Point defects in crystals that contain chlorine compared by defect formation energy and gap between filled and empty levels

The table lists defect formation energy and gap between filled and empty levels for 7 point defects in crystals that contain chlorine. All values were calculated with PBEsol in VASP 6.6.1.

```
crystal    crystal structure                                                               defect  defect formation energy (eV)  gap between filled and empty levels (eV)
NaSr2ClO6              Fm-3m                                         Na vacancy, cell of 39 atoms                           2.8                                      0.00
LuInAsCl                   –                                  Cl vacancy, sheet, cell of 35 atoms                           4.4                                      0.30
CsRbSnCl6              F-43m                                  Cs-on-Rb antisite, cell of 36 atoms                          -0.2                                      2.53
Cd2PCl                   R3m                                   Cd-on-P antisite, cell of 28 atoms                           1.1                                      0.00
AgCl               rock salt                                         Ag vacancy, cell of 31 atoms                           0.1                                      0.00
Bi2BrClO2                  –                           Br-on-Cl antisite, sheet, cell of 24 atoms                           0.2                                      2.64
PbClF                   Pmmn  Cl vacancy, −2% biaxial strain in the (100) plane, cell of 23 atoms                           3.5                                      0.23
```

No clear trend links the gap between filled and empty levels to the defect formation energy here. The defects are neutral. Their energies refer to atoms exchanged with the pure elements.